In this example, VASP and r2SCAN were used to calculate the maximum atomic spin moment and band gap on the k-point mesh for 16 crystals of four elements, and the results are collected in the table below. One detail to keep in mind is that the crystal structures were relaxed with PBE+U before these calculations were made. Gaps under 0.1 eV are given as zero. Strictly speaking, the mean atomic mass is not a result of these calculations but a value that follows from the formula.

```
crystal               mean atomic mass (u)  max. spin moment of an atom (μB)  gap on the k-point mesh (eV)
Sr3CrIr2O9 (Cmcm)                     56.2                              2.64                          0.00
BaLaVO4 (I4mm)                        55.9                              1.75                          0.17
Cs4MnNi3F12 (R-3m)                    49.5                              4.59                          2.93
Ta2VCrO8 (Cmmm)                       49.4                              2.89                          0.79
KBaCoO3 (Cmce)                        47.2                              2.79                          0.78
BaCo3Ru4O12 (Im-3)                    45.5                              1.69                          0.00
Co3Cu3WO8 (R-3m)                      45.3                              2.62                          0.00
Y2Mn3Ag2O10 (I4/mmm)                  42.3                              2.86                          0.00
Cs2V2Cr2O9 (P1)                       41.0                              2.89                          0.67
K2Nb4Mn2O13 (C2/m)                    36.6                              4.50                          1.37
MnFeSbO6 (P4_2nm)                     36.5                              4.12                          1.07
NaFeGe3O8 (P-1)                       32.7                              4.07                          2.88
LiNi2SnF9 (Cccm)                      31.8                              1.76                          1.74
Sr3Li2V4O13 (I4/mmm)                  31.3                              0.76                          0.00
Mg3FeCoO6 (R-3c)                      25.8                              4.00                          1.25
KMnBeF6 (P2_1/m)                      24.1                              3.76                          2.01
```

Next, compare maximum atomic spin moment and band gap on the k-point mesh. In this table, a larger maximum atomic spin moment usually goes along with a larger band gap on the k-point mesh. Looking closely, Cs2V2Cr2O9 and LiNi2SnF9 do not fit the pattern. The maximum atomic spin moment is 2.89 μB for Cs2V2Cr2O9 and 1.76 μB for LiNi2SnF9, while the band gap on the k-point mesh is 0.67 eV for Cs2V2Cr2O9 and 1.74 eV for LiNi2SnF9, so the band gap on the k-point mesh of Cs2V2Cr2O9 is smaller. Splitting the table into two groups helps. Those that contain fluorine, 3 crystals in all, average 2.23 eV in band gap on the k-point mesh, compared with 0.69 eV for the rest.